**Electron affinity, mean nearest-neighbour distance and ionisation energy of films with (110) faces**

The table lists electron affinity, mean nearest-neighbour distance and ionisation energy for 12 films with (110) faces. All values were calculated with PBE in Quantum ESPRESSO 7.5.

```
crystal        crystal structure                    film  electron affinity (eV)  mean nearest-neighbour distance (Å)  ionisation energy (eV)
SnSiO4(110)             I4_1/amd                   4.6 Å                    6.12                                 1.75                   7.894
SnS2(110)                  I-42d                  10.8 Å                    5.09                                 2.38                   6.569
In2BiP(110)                    –  10 Å, P at the surface                    4.67                                 2.71                   4.703
ZnO(110)             zinc blende                   6.5 Å                    4.63                                 1.93                   6.008
CuBr(110)            zinc blende                  12.1 Å                    4.04                                 2.38                   5.197
InSb(110)            zinc blende                  11.7 Å                    4.04                                 2.86                   4.537
TlBi(110)            zinc blende                   5.0 Å                    3.88                                 3.00                   4.263
NaAgO(110)          half-Heusler                   6.0 Å                    3.51                                 2.17                   3.968
ScN(110)               rock salt                  12.8 Å                    3.11                                 2.15                   3.338
YScN2(110)                     –  10 Å, Y at the surface                    3.00                                 2.25                   3.140
YN(110)                rock salt                   3.5 Å                    1.89                                 2.16                   2.706
Cs3K2Cl5(110)             P4/mmm                   8.6 Å                    1.21                                 3.38                   5.335
```

Look at ionisation energy and electron affinity side by side. A higher ionisation energy usually comes with a larger electron affinity. Not every crystal fits. Cs3K2Cl5(110) has a higher ionisation energy than TlBi(110) (5.335 eV against 4.263 eV), but a smaller electron affinity (1.21 eV against 3.88 eV). At the top of the range is SnSiO4(110), with the highest ionisation energy: 7.894 eV. At the bottom is YN(110), with 2.706 eV.